## Crystals of space group Pm-3n that contain titanium: mean nearest-neighbour distance and density of states near the Fermi level

Calculations with PBEsol in VASP provided the mean nearest-neighbour distance and density of states near the Fermi level of the 6 crystals of space group Pm-3n that contain titanium in the table.

```
crystal  mean nearest-neighbour distance (Å)  DOS within 0.2 eV of the Fermi level (states/eV per atom)
Ti3Ir                                   2.55                                                      1.349
TiMo3                                   2.57                                                      0.922
Ti3Au                                   2.59                                                      0.940
Ti                                      2.63                                                      2.454
Ti3Hg                                   2.64                                                      0.831
Ti3Sb                                   2.65                                                      1.638
```

Ti3Sb has the largest mean nearest-neighbour distance of all entries, 2.65 Å, while Ti3Ir has the smallest mean nearest-neighbour distance, 2.55 Å. The data give no indication of a systematic dependence of the mean nearest-neighbour distance on the density of states near the Fermi level.